The values in the table were obtained from HSE06@PBE calculations in GPAW 26.7.0 and cover the band gaps of 10 crystals that contain chlorine. All structures used here had first been relaxed with r2SCAN. The mean atomic mass was derived from the formula of each crystal rather than calculated.

| crystal | structure | mean atomic mass (u) | band gap (eV) |
|---|---|---|---|
| Mg2PCl | P-6m2 | 28.8 | 2.04 |
| Bi4Se4ICl3 | Pm | 115.4 | 2.14 |
| Tl6Br5Cl | C2/m | 138.4 | 2.49 |
| K2SeBr3Cl3 | R3m | 55.9 | 2.79 |
| Cs3P2BrCl8 | C2/m | 58.9 | 2.86 |
| CsAg2Br2Cl | Ama2 | 90.7 | 3.42 |
| ZrBN2Cl | I-4m2 | 33.1 | 4.05 |
| RbAgCl2 | P-3m1 | 66.1 | 4.06 |
| LuYCl6 | Fm-3m | 59.6 | 5.66 |
| KCl | rock salt | 37.3 | 6.48 |

The band gap ranged from 2.04 eV for Mg2PCl to 6.48 eV for KCl, so these two crystals had the smallest and the largest band gap in the set. The mean atomic mass did not follow the band gap in any clear way across these crystals.